What you see in the table are the maximum shift of a host atom and outward shift of the neighbours of 9 silicon vacancies, calculated with Tersoff using LAMMPS 22 Jul 2025.

| crystal | crystal structure | defect | max. shift of a host atom (Å) | mean outward shift of neighbours (Å) |
|---|---|---|---|---|
| SiGe | Pm | Si vacancy (site 3 of 4), cell of 31 atoms | 2.41 | -0.59 |
| Si | R-3 | Si vacancy (site 2 of 2), cell of 31 atoms | 1.12 | -0.39 |
| Si5C | I-4m2 | Si vacancy (site 2 of 3), cell of 53 atoms | 0.45 | -0.35 |
| Si7C | P-43m | Si vacancy (next to 4 Si), cell of 31 atoms | 0.49 | -0.34 |
| Si3Ge2 | R3m | Si vacancy (site 6 of 6), cell of 39 atoms | 0.15 | 0.12 |
| Si3Ge5 | P3m1 | Si vacancy (site 3 of 3), cell of 31 atoms | 0.15 | 0.13 |
| Si3Ge7 | R3m | Si vacancy (site 3 of 3), cell of 29 atoms | 0.16 | 0.16 |
| Si7Ge3 | C2 | Si vacancy (site 3 of 4), cell of 39 atoms | 0.25 | 0.19 |
| SiC | R3m | Si vacancy, −1% biaxial strain in the (111) plane, cell of 53 atoms | 0.38 | 0.37 |

The maximum shift of a host atom and the outward shift of the neighbours mostly pull in opposite directions here. Where the maximum shift of a host atom is larger, the outward shift of the neighbours is usually smaller. One pair that breaks the pattern is the Si vacancy in SiC and the Si vacancy in Si3Ge2. The maximum shift of a host atom of the Si vacancy in SiC is 0.38 Å and that of the Si vacancy in Si3Ge2 is 0.15 Å, yet the outward shift of the neighbours of the Si vacancy in SiC, 0.37 Å, is larger than the 0.12 Å of the Si vacancy in Si3Ge2.